# Point defects in crystals that contain scandium: calculated distance to the site's neighbours and change in volume per atom

For 12 point defects in crystals that contain scandium, the distance to the site's neighbours and change in volume per atom were calculated with PBEsol, using VASP 6.6.1. The results are given in the following table.

<table>
<tr><th>crystal</th><th>crystal structure</th><th>defect</th><th>mean distance to neighbours (Å)</th><th>change in volume (%)</th></tr>
<tr><td>ScTe</td><td>P6_3/mmc</td><td>6.25% W</td><td>2.8440</td><td>−1.648</td></tr>
<tr><td>ScTaPd6</td><td>P4/mmm</td><td>Zr-doped, cell of 32 atoms</td><td>2.7999</td><td>0.351</td></tr>
<tr><td>La3ScO6</td><td>Amm2</td><td>16.7% F</td><td>2.7051</td><td>2.644</td></tr>
<tr><td>ScNbSi2</td><td>Pmn2_1</td><td>12.5% Ti, −2.4% biaxial strain in the (010) plane</td><td>2.6352</td><td>0.062</td></tr>
<tr><td>ScInN2</td><td>R-3m</td><td>Ge-doped, +1.2% biaxial strain in the (0001) plane, cell of 28 atoms</td><td>2.5172</td><td>2.791</td></tr>
<tr><td>YSc6N7</td><td>C2/m</td><td>14.3% S</td><td>2.4818</td><td>6.735</td></tr>
<tr><td>YSc2N3</td><td>P2/m</td><td>O-doped, cell of 24 atoms</td><td>2.3345</td><td>−0.389</td></tr>
<tr><td>Sc3TiN4</td><td>Pm-3m</td><td>16.7% Cd</td><td>2.3131</td><td>3.727</td></tr>
<tr><td>ScIn3N4</td><td>Pm-3m</td><td>12.5% C</td><td>2.3081</td><td>1.096</td></tr>
<tr><td>Sc2O3</td><td>R-3c</td><td>Y-doped, cell of 40 atoms</td><td>2.2396</td><td>1.331</td></tr>
<tr><td>Sc3InO6</td><td>Cm</td><td>11.1% Zn</td><td>2.1773</td><td>−0.226</td></tr>
<tr><td>Sc3In2N5</td><td>R-3m</td><td>11.1% Ti</td><td>2.1761</td><td>−1.374</td></tr>
</table>

Of the crystals in the table, YSc6N7 with 14.3% S had the largest change in volume per atom, at 6.735 %, and ScTe with 6.25% W the smallest, at −1.648 %. The distance to the site's neighbours did not follow the change in volume per atom in any recognizable way among these crystals.